## Computed mean nearest-neighbour distance, density of states near the Fermi level and work function of selected films that contain silicon

Calculations with PBEsol in VASP were carried out for 12 films that contain silicon, and the resulting mean nearest-neighbour distance, density of states near the Fermi level and work function are collected below.

| crystal | crystal structure | film | mean nearest-neighbour distance (Å) | DOS within 0.2 eV of the Fermi level (states/eV per atom) | work function (eV) |
|---|---|---|---|---|---|
| NiPdSi2(010) | P2_1/m | 6.8 Å | 2.2759 | 0.4 | 4.772 |
| Co2NiSi6(100) | Immm | 5.6 Å | 2.2861 | 0.5 | 4.951 |
| Ni2PdIrSi4(010) | – | 12 Å, Ir at the surface | 2.3033 | 0.4 | 4.798 |
| AlPt3Si2(100) | – | 8 Å, Al at the surface | 2.4098 | 0.5 | 4.373 |
| Ni3Si(111) | Cu3Au type | 10.0 Å | 2.4275 | 0.9 | 5.080 |
| VPtSi(110) | half-Heusler | 8.2 Å | 2.4399 | 0.8 | 4.635 |
| TiSi(001) | Pnma | 7.4 Å | 2.4420 | 1.0 | 4.118 |
| CdCoIrSi(110) | P4mm | 8.0 Å | 2.4430 | 0.7 | 4.766 |
| LiZrSiAs(100) | P4/nmm | 7.3 Å | 2.5140 | 0.5 | 3.982 |
| WSi2(110) | – | 11 Å, W at the surface | 2.5361 | 0.5 | 4.391 |
| ZrTiSi3Ge(100) | C2 | 6.5 Å | 2.5460 | 0.6 | 4.147 |
| Hf2Nb3W3Si6Ge4(100) | – | 12 Å, Hf at the surface | 2.6481 | 0.6 | 3.268 |

Crystals with a larger work function tend to have a smaller mean nearest-neighbour distance, though not without exceptions. One departure from this is found for Ni3Si(111) compared with NiPdSi2(010). The work function is larger for Ni3Si(111) (5.080 eV against 4.772 eV), but the mean nearest-neighbour distance is larger (2.4275 Å against 2.2759 Å). At the ends of the range of the mean nearest-neighbour distance stand Hf2Nb3W3Si6Ge4(100) (2.6481 Å) and NiPdSi2(010) (2.2759 Å).